### Crystals that contain nickel compared by Fermi velocity and density of states near the Fermi level

For 18 crystals that contain nickel we tabulate the Fermi velocity and density of states near the Fermi level. These are computed results, obtained with optB88-vdW using SIESTA 5.4.2. We take the structures as relaxed with PBEsol, a separate method from the one behind the tabulated values.

| crystal | structure | mean Fermi velocity (×10⁵ m/s) | DOS within 0.2 eV of the Fermi level (states/eV per atom) |
|---|---|---|---|
| LuNiC2 | Amm2 | 3.89 | 0.28 |
| YNiC2 | Amm2 | 3.57 | 0.32 |
| Al2NiRh | P4/mmm | 4.93 | 0.41 |
| NiPtSi | I-4m2 | 5.83 | 0.50 |
| LaNiC2 | Amm2 | 2.93 | 0.51 |
| CoNiSi2 | P4/mmm | 4.22 | 0.52 |
| Ni2AgSn | Heusler | 6.34 | 0.55 |
| Fe2NiPt | Pmmm | 4.12 | 0.61 |
| MnFeNiPd | P4mm | 3.51 | 0.72 |
| CoNiPt | Imm2 | 3.20 | 0.95 |
| NbNiSi | half-Heusler | 3.06 | 0.96 |
| CoNiCu | P3m1 | 3.04 | 1.05 |
| FeNiPt2 | Pmmm | 3.17 | 1.05 |
| CoNiPt | P3m1 | 3.29 | 1.17 |
| Co2NiAg | Pmm2 | 2.35 | 1.17 |
| CoNiCu | Imm2 | 2.31 | 1.19 |
| FeCoNi | P3m1 | 2.44 | 1.24 |
| CoNiPd2 | P2/m | 2.48 | 1.35 |

Of the crystals listed, CoNiPd2 has the highest density of states near the Fermi level (1.35 states/eV per atom) and LuNiC2 the lowest (0.28 states/eV per atom). The Fermi velocity and the density of states near the Fermi level tend to move in opposite directions: a higher Fermi velocity mostly goes with a lower density of states near the Fermi level. One case running against this is Ni2AgSn, whose Fermi velocity (6.34 ×10⁵ m/s) exceeds that of LuNiC2 (3.89 ×10⁵ m/s) while its density of states near the Fermi level (0.55 states/eV per atom) is higher than that of LuNiC2 (0.28 states/eV per atom). A further exception is CoNiPt (P3m1), which has a higher Fermi velocity than LaNiC2 (3.29 ×10⁵ m/s compared with 2.93 ×10⁵ m/s) but a higher density of states near the Fermi level (1.17 states/eV per atom compared with 0.51 states/eV per atom). Averaged over the 3 crystals that contain carbon, the density of states near the Fermi level is 0.37 states/eV per atom. For the remaining crystals it is 0.90 states/eV per atom.